For 18 films that contain bismuth, the work function and mean nearest-neighbour distance were calculated with PBEsol in GPAW 26.7.0 and are given in the table.

\begin{tabular}{lrrrr}
\hline
crystal & crystal structure & film & work function (eV) & mean nearest-neighbour distance (Å) \\
\hline
InBi(100) & P4/nmm & 12.2 Å & 4.137 & 3.099 \\
InAu2Bi(11-20) & P-6m2 & 4.4 Å & 4.193 & 2.777 \\
SrBi3(111) & – & 12 Å, Bi at the surface & 3.742 & 3.384 \\
KZnBi(100) & P4/nmm & 11.8 Å & 3.111 & 2.989 \\
BiSb(11-20) & – & 9 Å, Sb at the surface & 4.492 & 2.902 \\
NiBi(10-10) & NiAs type & 3.6 Å & 4.586 & 2.608 \\
Al2BiAs(11-20) & R3m & 6.4 Å & 4.782 & 2.532 \\
In5Bi3Sb2(100) & – & 12 Å, Sb at the surface & 4.266 & 3.017 \\
In5Bi3P2(100) & – & 12 Å, P at the surface & 4.273 & 2.800 \\
CaBi2(001) & Cmcm & 11.3 Å & 3.821 & 3.200 \\
In2Bi(11-20) & P-6m2 & 13.6 Å & 3.930 & 3.147 \\
Ge2BiSbTe5(010) & Cm & 9.1 Å & 4.617 & 2.800 \\
In2BiSb(010) & P2\_1/m & 9.7 Å & 4.117 & 3.004 \\
PdBi(10-10) & NiAs type & 3.7 Å & 4.723 & 2.749 \\
CuAuSnBi(11-20) & P3m1 & 6.5 Å & 4.494 & 2.674 \\
GaInBi2(001) & P-4m2 & 14.3 Å & 4.362 & 2.993 \\
Ga3Bi2As(010) & Imm2 & 6.5 Å & 4.419 & 2.580 \\
Ta3BiAs2P3(100) & – & 12 Å, Bi at the surface & 4.488 & 2.568 \\
\hline
\end{tabular}

Among these crystals, the mean nearest-neighbour distance is largest for SrBi3(111) (3.384 Å) and smallest for Al2BiAs(11-20) (2.532 Å). In general, the mean nearest-neighbour distance is smaller where the work function is larger. Ge2BiSbTe5(010) has a larger work function than Ga3Bi2As(010), 4.617 eV against 4.419 eV. Its mean nearest-neighbour distance is nevertheless larger, 2.800 Å against 2.580 Å.